UPET 0.3.1 was used to calculate the density and lattice parameter a of 8 crystals of the CsCl type that contain iron with PET-OMat-S, and the results were entered in the table.

```
crystal  density (g/cm³)   a (Å)
FePt              14.676  3.0507
FePd               9.531  3.0463
FeMo               9.235  3.0109
FeNi               8.307  2.8395
FeCo               8.302  2.8422
ZnFe               7.945  2.9371
TiFe               6.683  2.9537
FeSi               6.664  2.7551
```

Crystals with a higher density tended to have a larger lattice parameter a as well. The tendency did not hold for FeNi and TiFe. With a higher density (8.307 g/cm³ against 6.683 g/cm³), FeNi nevertheless had the smaller lattice parameter a of the two (2.8395 Å against 2.9537 Å). The highest density was calculated for FePt, at 14.676 g/cm³, and the lowest density for FeSi, at 6.664 g/cm³.